The table lists lattice parameter a and lattice thermal conductivity at 300 K for 13 crystals of space group P-4m2, calculated with PET-OMAD-S in UPET. The mean atomic mass follows directly from the composition and was not calculated.

| crystal | a (Å) | lattice thermal conductivity at 300 K (W/(m K)) | mean atomic mass (u) |
|---|---|---|---|
| ScAlN2 | 3.26 | 94.92 | 25 |
| ScAl2Ga3N6 | 3.20 | 67.67 | 33 |
| ZnBeS2 | 3.59 | 30.36 | 35 |
| MgZn3O4 | 3.23 | 29.17 | 36 |
| Al2Ga3InN6 | 3.21 | 62.33 | 38 |
| Al3InAs2P2 | 4.00 | 14.88 | 51 |
| GaInN2 | 3.34 | 81.82 | 53 |
| Zn3HgS4 | 3.86 | 3.91 | 66 |
| In2AsP | 4.23 | 36.31 | 84 |
| InCuSe2 | 4.11 | 6.26 | 84 |
| Cd2TeS | 4.35 | 4.47 | 96 |
| InAlSb2 | 4.47 | 13.08 | 96 |
| HgZnTe2 | 4.44 | 1.59 | 130 |

The highest lattice thermal conductivity at 300 K belongs to ScAlN2 (94.92 W/(m K)), the lowest to HgZnTe2 (1.59 W/(m K)). Crystals with a higher mean atomic mass mostly have a lower lattice thermal conductivity at 300 K. Compare GaInN2 and ZnBeS2: the mean atomic mass is higher for GaInN2 (53 u, against 35 u), but the lattice thermal conductivity at 300 K is higher (81.82 W/(m K), against 30.36 W/(m K)). Whether each of these crystals can be made is beyond what these calculations show. Some are known only on paper.